## Mean nearest-neighbour distance and Fermi velocity for a set of crystals that contain copper

Below are 8 crystals that contain copper with their mean nearest-neighbour distance and Fermi velocity, all computed with GAM using VASP.

| crystal | structure | mean nearest-neighbour distance (Å) | mean Fermi velocity (×10⁵ m/s) |
|---|---|---|---|
| Nb2CuRu | Cmmm | 2.7656 | 4.0 |
| CuRuMo2 | Cmmm | 2.6997 | 4.3 |
| AlCuRu2 | Heusler | 2.5889 | 3.3 |
| TiCu | P4/nmm | 2.6297 | 3.6 |
| Ti2CuRu | P4/mmm | 2.6749 | 2.8 |
| AlCuPd2 | I4/mmm | 2.6532 | 7.3 |
| AlCuPt2 | I4/mmm | 2.6579 | 10.2 |
| Ta2CuRu | Cmmm | 2.7549 | 4.2 |

No crystal in the table exceeds Nb2CuRu in mean nearest-neighbour distance (2.7656 Å), and none falls below AlCuRu2 (2.5889 Å). A plot of mean nearest-neighbour distance against Fermi velocity for these crystals would show scatter rather than a trend.